### Density and volume per atom of crystals that contain iridium

This table covers 9 crystals that contain iridium. Listed are density and volume per atom, calculated at the PBE level with VASP 6.6.1. Mean atomic mass is taken from the formula and is not an output of the calculations.

\begin{tabular}{lrrr}
\hline
crystal & mean atomic mass (u) & density (g/cm³) & volume per atom (Å³) \\
\hline
IrO2 (fluorite) & 74.7 & 12.20 & 10.2 \\
TaIr3O8 (Cmmm) & 73.8 & 10.82 & 11.3 \\
Cr6PdIr (P-6m2) & 76.3 & 10.06 & 12.6 \\
Ni2Ir2SiGe (P3m1) & 100.4 & 12.64 & 13.2 \\
CoNiIr2Ru4 (P4/mmm) & 113.3 & 14.20 & 13.2 \\
Ni2IrRuSi8 (P4/mmm) & 52.9 & 6.12 & 14.4 \\
PdIr4 (C2/m) & 175.1 & 19.87 & 14.6 \\
PtIr (P4/mmm) & 193.7 & 21.36 & 15.1 \\
Ti6PdIr (P-6m2) & 73.2 & 7.50 & 16.2 \\
\hline
\end{tabular}

Values of volume per atom range from 10.2 Å³ for IrO2 to 16.2 Å³ for Ti6PdIr. In this table, volume per atom and mean atomic mass show no clear relation. Ni2IrRuSi8 and PdIr4 have nearly the same volume per atom, 14.4 Å³ and 14.6 Å³, but clearly different mean atomic mass: 52.9 u against 175.1 u.